Below are 7 crystals of space group P-62m that contain sulfur with their density, lattice parameter a and maximum zone-centre phonon frequency without LO shift, all computed with PET-OMat-S using UPET 0.3.1.

```
crystal,density (g/cm³),a (Å),"max. phonon at Γ, no LO shift (cm⁻¹)"
K5AgS3,2.2,8.5844,245.47
Lu3Sc5S,6.0,8.4013,231.05
Sn3P2S3,4.8,7.4657,264.13
Hf3As2S3,7.8,7.1640,378.86
Zr3P2S3,4.5,7.1398,388.08
Hf3P2S3,7.4,7.0867,396.13
Ti3P2S3,3.7,6.7847,405.54
```

The highest density belongs to Hf3As2S3, at 7.8 g/cm³, and the lowest density to K5AgS3, at 2.2 g/cm³. The table shows no clear relation between density and lattice parameter a. The density increases at each step down the group: Ti3P2S3 3.7 g/cm³, Zr3P2S3 4.5 g/cm³, Hf3P2S3 7.4 g/cm³.